The table lists the calculated mean nearest-neighbour distance and ionisation energy of 9 films that contain magnesium. All values were obtained with PBEsol in VASP.

```
crystal	crystal structure	film	mean nearest-neighbour distance (Å)	ionisation energy (eV)
MgTiNi2Bi2(11-20)	R3m	8.6 Å	2.5052	4.179
Mg3ZnS4(11-20)	P-6m2	6.3 Å	2.3780	5.677
Mg2As2O7(110)	C2/m	15.3 Å	1.7618	7.624
Mg4ZnO5(100)	–	9 Å, Mg at the surface	1.9654	4.414
Mg2Pb(111)	antifluorite	4.0 Å	2.9162	3.623
MgZnHg3Te5(100)	Imm2	6.8 Å	2.7222	5.000
MgZnO2(11-20)	P-6m2	5.2 Å	1.9630	4.896
Mg3Te2S(11-20)	P-3m1	6.0 Å	2.7116	4.486
Mg2Si2SO5(100)	–	12 Å, S at the surface	1.7530	5.864
```

As a tendency, the crystals with the larger mean nearest-neighbour distances have the lower ionisation energies. The tendency does not hold for MgZnHg3Te5(100) compared with Mg4ZnO5(100). Although the mean nearest-neighbour distance of MgZnHg3Te5(100) is larger, at 2.7222 Å against 1.9654 Å, its ionisation energy of 5.000 eV is higher than the 4.414 eV of Mg4ZnO5(100). For Mg2As2O7(110) and Mg2Si2SO5(100), the mean nearest-neighbour distance nearly coincides (1.7618 Å, 1.7530 Å), while the ionisation energy separates them (7.624 eV, 5.864 eV). The mean nearest-neighbour distance is largest for Mg2Pb(111), at 2.9162 Å, and smallest for Mg2Si2SO5(100), at 1.7530 Å.